### Calculated outward shift of the neighbours, maximum shift of a host atom and density of states near the Fermi level of point defects in crystals that contain gold

The following values of outward shift of the neighbours, maximum shift of a host atom and density of states near the Fermi level were obtained from PBE calculations in VASP for 8 point defects in crystals that contain gold.

| crystal | crystal structure | defect | mean outward shift of neighbours (Å) | max. shift of a host atom (Å) | DOS within 0.4 eV of the Fermi level (states/eV per atom) |
|---|---|---|---|---|---|
| AuSb2 | Pa-3 | Sb-on-Au antisite, cell of 24 atoms | 0.167 | 0.2 | 0.39 |
| CoAuAs2 | P-3m1 | Au-on-Co antisite, cell of 36 atoms | 0.165 | 0.2 | 0.63 |
| LuAu | CsCl type | Lu-on-Au antisite, cell of 32 atoms | 0.140 | 0.2 | 0.62 |
| Sr4AuPt3As4 | Pmm2 | As vacancy (site 3 of 4), cell of 23 atoms | 0.060 | 0.2 | 0.46 |
| SrAu2 | P6/mmm | Sr vacancy, cell of 35 atoms | 0.017 | 0.1 | 0.30 |
| Al5AuW2 | P4/mmm | Au vacancy, cell of 31 atoms | -0.075 | 0.1 | 0.31 |
| Cu2AuSn | Amm2 | Au vacancy, cell of 31 atoms | -0.100 | 0.4 | 0.32 |
| CoAuSi4 | C2/m | Au vacancy, −0.8% biaxial strain in the (10-10) plane, cell of 23 atoms | -0.191 | 1.3 | 0.29 |

The largest outward shift of the neighbours in the table belongs to the Sb-on-Au antisite in AuSb2, at 0.167 Å, and the smallest to the Au vacancy in CoAuSi4, at -0.191 Å. Crystals with a higher density of states near the Fermi level tend to have a larger outward shift of the neighbours as well. The tendency does not hold for every pair. For the Lu-on-Au antisite in LuAu, the density of states near the Fermi level is higher than for the Sb-on-Au antisite in AuSb2 (0.62 states/eV per atom and 0.39 states/eV per atom), but the outward shift of the neighbours is smaller (0.140 Å and 0.167 Å). A further exception is the Au vacancy in Cu2AuSn. Its density of states near the Fermi level of 0.32 states/eV per atom is higher than the 0.30 states/eV per atom of the Sr vacancy in SrAu2, yet its outward shift of the neighbours, -0.100 Å, is smaller than that of the Sr vacancy in SrAu2 (0.017 Å).